## Minimum direct gap, mean nearest-neighbour distance, maximum zone-centre phonon frequency without LO shift and minimum optical phonon frequency of crystals of space group R3

For 12 crystals of space group R3 I calculated minimum direct gap, mean nearest-neighbour distance, maximum zone-centre phonon frequency without LO shift and minimum optical phonon frequency with r2SCAN. The runs were done in the unnamed code, and the results are in the table.

\begin{tabular}{lrrrr}
\hline
crystal & minimum direct gap (eV) & mean nearest-neighbour distance (Å) & max. phonon at Γ, no LO shift (cm⁻¹) & min. optical phonon at Γ (cm⁻¹) \\
\hline
Sr2CaGa3Sn3H3 & 0.897 & 2.1613 & 1277 & 74 \\
LiTa2AgSe6 & 1.009 & 2.4808 & 281 & 53 \\
Si11Sn & 1.134 & 2.3704 & 508 & 90 \\
Sr2CaGa3Si3H3 & 1.300 & 2.0874 & 1175 & 99 \\
Sc3GaIn2N6 & 2.012 & 2.0471 & 626 & 107 \\
TiZn2PbO6 & 2.136 & 1.9629 & 680 & 102 \\
GaIn3O6 & 2.141 & 2.0453 & 632 & 132 \\
YIn3O6 & 2.704 & 2.1427 & 603 & 134 \\
GaIn2BiO6 & 2.854 & 2.0736 & 606 & 107 \\
ZrTiZn2O6 & 3.632 & 1.9562 & 756 & 107 \\
MgZnGe2O6 & 3.934 & 1.8948 & 710 & 138 \\
Mg2SiGeO6 & 5.780 & 1.8468 & 755 & 248 \\
\hline
\end{tabular}

Mean nearest-neighbour distance ranges from 1.8468 Å for Mg2SiGeO6 to 2.4808 Å for LiTa2AgSe6. Mean nearest-neighbour distance and minimum direct gap run against each other here: a larger mean nearest-neighbour distance mostly comes with a smaller minimum direct gap. Compare YIn3O6 with Sc3GaIn2N6: mean nearest-neighbour distance 2.1427 Å against 2.0471 Å, so YIn3O6 has the larger mean nearest-neighbour distance. Its minimum direct gap, 2.704 eV, is still larger than the 2.012 eV of Sc3GaIn2N6.